The table lists minimum direct gap, density, formation energy and mean nearest-neighbour distance for 8 crystals of four elements. All values were calculated with r2SCAN in VASP 6.6.1.

| crystal | minimum direct gap (eV) | density (g/cm³) | formation energy (eV/atom) | mean nearest-neighbour distance (Å) |
|---|---|---|---|---|
| TaNb3Ga4O16 (C2) | 3.8 | 6.5 | -2.6390 | 1.92 |
| MgZrTiO5 (Amm2) | 3.6 | 4.1 | -3.4188 | 1.96 |
| Li2TaNbO6 (C2) | 4.3 | 5.4 | -2.8532 | 1.98 |
| BaSrTi2O6 (R3m) | 2.5 | 5.5 | -3.4677 | 2.07 |
| YSc2AlN4 (P4/mmm) | 0.6 | 4.6 | -1.8182 | 2.09 |
| SiGeSnSe6 (Cc) | 1.7 | 4.5 | -0.3618 | 2.34 |
| AlIn2Sb2As (Imm2) | 0.4 | 5.2 | -0.2967 | 2.62 |
| Ca2LaSiP (P4mm) | 0.3 | 2.8 | -0.5054 | 2.80 |

The formation energy ranges from -3.4677 eV/atom for BaSrTi2O6 to -0.2967 eV/atom for AlIn2Sb2As. As a rule, where the formation energy is higher, the mean nearest-neighbour distance is larger too. TaNb3Ga4O16 and BaSrTi2O6 go against this. TaNb3Ga4O16 has the higher formation energy (-2.6390 eV/atom against -3.4677 eV/atom), yet its mean nearest-neighbour distance is smaller: 1.92 Å against 2.07 Å.